# Table of minimum optical phonon frequency, elastic constant C13 and bulk modulus for crystals that contain nickel

Table lists 8 crystals that contain nickel with minimum optical phonon frequency, elastic constant C13 and bulk modulus, calculated with PET-MAD-S 1.6 in UPET. Mean atomic mass: taken from the formula, not computed.

```
crystal    structure  min. optical phonon at Γ (cm⁻¹)  C13 (GPa)  mean atomic mass (u)  bulk modulus (GPa)
NiCu2O3     P4_2/mmc                             34.7        141                  39.0                 169
Ni2NF          P-4m2                            184.8        130                  37.6                 153
Ni2SO         P4/mmm                             48.2        115                  41.4                 166
YNi2Si2       I4/mmm                            166.4        103                  52.5                 133
Ni3Sn2P2        R-3m                            −26.9         76                  67.9                 100
Ni3Sn2Te2       R-3m                            −67.3         58                  95.5                  69
Ba3NiO4       I4/mmm                            −53.1         39                  66.8                  90
LiNiIO6         P312                            195.1         13                  32.1                  74
```

Range of elastic constant C13: from 13 GPa for LiNiIO6 to 141 GPa for NiCu2O3. Crystals with a higher bulk modulus mostly have a higher elastic constant C13 as well. Ni2SO and Ni2NF go against the trend. Bulk modulus: 166 GPa and 153 GPa. Elastic constant C13: 115 GPa and 130 GPa, so the elastic constant C13 of Ni2SO is lower. Phonon table: frequencies listed as negative are imaginary. Any imaginary frequency means the structure is unstable in this form.